## Calculated density of states near the Fermi level, degree of spin polarisation near the Fermi level and maximum atomic spin moment: crystals of space group P4/mmm

Here 7 crystals of space group P4/mmm are listed with density of states near the Fermi level, degree of spin polarisation near the Fermi level and maximum atomic spin moment. These values were calculated in FLEUR with revPBE. These calculations start from structures relaxed with PBE. Unlike the other columns, the mean atomic mass follows directly from the formula.

```
crystal,DOS within 0.2 eV of the Fermi level (states/eV per atom),degree of spin polarisation (%),max. spin moment of an atom (μB),mean atomic mass (u)
TiCrCN,0.55,54,2.140,31
Mn3Zn2Ga,0.66,46,3.060,61
Mn3Zn2Tl,0.67,43,3.523,83
FePd,0.68,61,3.034,81
Mn3Zn2In,0.70,45,3.113,68
Mn3Zn2Al,0.71,48,3.059,54
MnAlNi6,0.85,26,3.204,54
```

The degree of spin polarisation near the Fermi level ranges from 26 % for MnAlNi6 to 61 % for FePd. The degree of spin polarisation near the Fermi level and the maximum atomic spin moment tend to move in opposite directions in this table. The tendency fails for Mn3Zn2Tl and MnAlNi6. The degree of spin polarisation near the Fermi level is 43 % for Mn3Zn2Tl and 26 % for MnAlNi6. The maximum atomic spin moment is 3.523 μB for Mn3Zn2Tl and 3.204 μB for MnAlNi6, so that of Mn3Zn2Tl is larger. One element moves down its group in Mn3Zn2Al 48 %, Mn3Zn2Ga 46 %, Mn3Zn2In 45 %, Mn3Zn2Tl 43 %. The degree of spin polarisation near the Fermi level declines at every step.